**Calculated effective electron mass and band gap of crystals of 5 elements**

Calculations with RPBE in SIESTA 5.4.2 provided the effective electron mass and band gap of the 8 crystals of 5 elements in the table.

```
crystal,electron mass (mₑ),band gap (eV)
LiYZrHfO6 (I-4),1.3,3.9
CsScWMoO8 (P3m1),1.3,3.6
Sr3ZrHfTiO9 (Amm2),0.8,2.5
SrMgHfTiO6 (Pmmm),0.5,2.1
LiZrHfBiO6 (I-4),0.5,2.0
ZnBe3TeSe2S (Cm),0.3,1.9
ZnBe2Cd3Se5S (P3m1),0.1,0.8
ZnCd3Sn2Se5S (P3m1),0.2,0.6
```

A larger effective electron mass is mostly accompanied by a larger band gap in this table. One deviation concerns ZnCd3Sn2Se5S and ZnBe2Cd3Se5S: with 0.2 mₑ against 0.1 mₑ, ZnCd3Sn2Se5S has the larger effective electron mass, yet its band gap, 0.6 eV, is smaller than the 0.8 eV of ZnBe2Cd3Se5S. The band gap ranges from 0.6 eV for ZnCd3Sn2Se5S to 3.9 eV for LiYZrHfO6. Synthesizability is not addressed by calculations of this type, and some of these crystals are hypothetical.